Here we have 7 point defects in crystals that contain oxygen, and for each one the table lists the maximum gap near the Fermi level and defect formation energy, all calculated with PBEsol in Quantum ESPRESSO 7.5.

```
crystal       crystal structure                                                     defect  max. gap near the Fermi level (eV)  defect formation energy (eV)
TiGeO4                    F-43m                               Ge vacancy, cell of 23 atoms                               3.744                          13.4
AlGaO3                       Cm                  O vacancy (site 4 of 6), cell of 29 atoms                               2.243                           6.4
ZrO2                     rutile                           O interstitial, cell of 25 atoms                               3.661                           6.3
MgZnAl2Ga2O8               Imm2  O vacancy (next to 2 Al, 1 Ga and 1 Mg), cell of 27 atoms                               2.162                           6.1
ZrTi3O8                      Cm                  O vacancy (site 2 of 8), cell of 35 atoms                               2.150                           5.7
Mg2Zn3O5                   Imm2                  O vacancy (site 2 of 3), cell of 29 atoms                               1.651                           4.8
SnO2                       I4/m                  O vacancy (site 2 of 2), cell of 35 atoms                               1.044                           3.8
```

If we look down the maximum gap near the Fermi level column, the Ge vacancy in TiGeO4 has the largest maximum gap near the Fermi level, 3.744 eV, while the O vacancy in SnO2 has the smallest maximum gap near the Fermi level, 1.044 eV. Most of the time, the crystal with the higher defect formation energy is also the one with the larger maximum gap near the Fermi level.

Take the O vacancy in AlGaO3 and the O interstitial in ZrO2, though. The defect formation energy of the O vacancy in AlGaO3 is higher, 6.4 eV to 6.3 eV, but its maximum gap near the Fermi level, at 2.243 eV, is smaller than the 3.661 eV of the O interstitial in ZrO2. A pair worth pointing out is the O vacancy in AlGaO3 and the O interstitial in ZrO2, whose defect formation energy is nearly equal at 6.4 eV and 6.3 eV while their maximum gap near the Fermi level clearly isn't, at 2.243 eV and 3.661 eV.

The defects are neutral, and their energies are for atoms exchanged with the pure elements.